## Summary of minimum optical phonon frequency, density and lattice parameter b for crystals of space group Pm that contain selenium

Below are the minimum optical phonon frequency, density and lattice parameter b of 6 crystals of space group Pm that contain selenium. All values were calculated with LDA in CP2K 2026.2.

| crystal | min. optical phonon at Γ (cm⁻¹) | density (g/cm³) | b (Å) |
|---|---|---|---|
| GeSnSe2 | 55.27 | 6.004 | 4.03 |
| Ga4Te3Se | 44.66 | 5.498 | 3.97 |
| ZnSnTeSe | 42.13 | 5.942 | 4.15 |
| Zn4Te3Se | 36.86 | 5.795 | 4.18 |
| HgSnTeSe | 33.08 | 8.215 | 4.12 |
| CdSnTeSe | 30.96 | 6.903 | 4.20 |

A larger lattice parameter b tended to go with a lower minimum optical phonon frequency. GeSnSe2 and Ga4Te3Se went against this. GeSnSe2 had the larger lattice parameter b, 4.03 Å against 3.97 Å, but its minimum optical phonon frequency, 55.27 cm⁻¹, was higher than the 44.66 cm⁻¹ of Ga4Te3Se. For ZnSnTeSe 42.13 cm⁻¹, CdSnTeSe 30.96 cm⁻¹, HgSnTeSe 33.08 cm⁻¹, the minimum optical phonon frequency did not follow the step down the group in a consistent way. For minimum optical phonon frequency, the extremes were GeSnSe2 at 55.27 cm⁻¹ and CdSnTeSe at 30.96 cm⁻¹.